Distance to the site's neighbours, density of states near the Fermi level and change in volume per atom for a set of point defects in crystals that contain potassium

Using PBEsol as implemented in VASP, the distance to the site's neighbours, density of states near the Fermi level and change in volume per atom of 9 point defects in crystals that contain potassium were calculated. The results are shown below.

| crystal | crystal structure | defect | mean distance to neighbours (Å) | DOS within 0.4 eV of the Fermi level (states/eV per atom) | change in volume (%) |
|---|---|---|---|---|---|
| KBaNa4 | P-6m2 | 12.5% Hf | 3.518 | 0.97 | -9.210 |
| KNi2Se2 | I4/mmm | Na-doped, cell of 25 atoms | 3.572 | 1.03 | -1.653 |
| K2OsBr6 | Fm-3m | S-doped, cell of 36 atoms | 2.114 | 0.44 | -1.463 |
| K2AgBiSb2 | P-4m2 | Hf-doped, cell of 24 atoms | 2.798 | 0.13 | -1.139 |
| KSrNbPO6 | F-43m | Sc-doped, cell of 40 atoms | 2.101 | 0.26 | 0.241 |
| RbKWCl6 | F-43m | V-doped, cell of 36 atoms | 2.357 | 0.72 | 0.996 |
| KFe2As2 | I4/mmm | Pt-doped, cell of 25 atoms | 2.565 | 0.72 | 2.353 |
| KLaTa2O6 | P4/mmm | P-doped, cell of 30 atoms | 2.245 | 0.30 | 4.208 |
| KB6 | Pm-3m | Se-doped, cell of 28 atoms | 2.063 | 0.11 | 4.919 |

Among these crystals, Se-doped KB6 has the largest change in volume per atom, at 4.919 %, and KBaNa4 with 12.5% Hf the smallest, at -9.210 %. Where the change in volume per atom is larger, the distance to the site's neighbours is mostly smaller. For Pt-doped KFe2As2 (change in volume per atom 2.353 %, distance to the site's neighbours 2.565 Å) and S-doped K2OsBr6 (change in volume per atom -1.463 %, distance to the site's neighbours 2.114 Å), the tendency fails: the larger change in volume per atom belongs to Pt-doped KFe2As2, yet its distance to the site's neighbours is larger.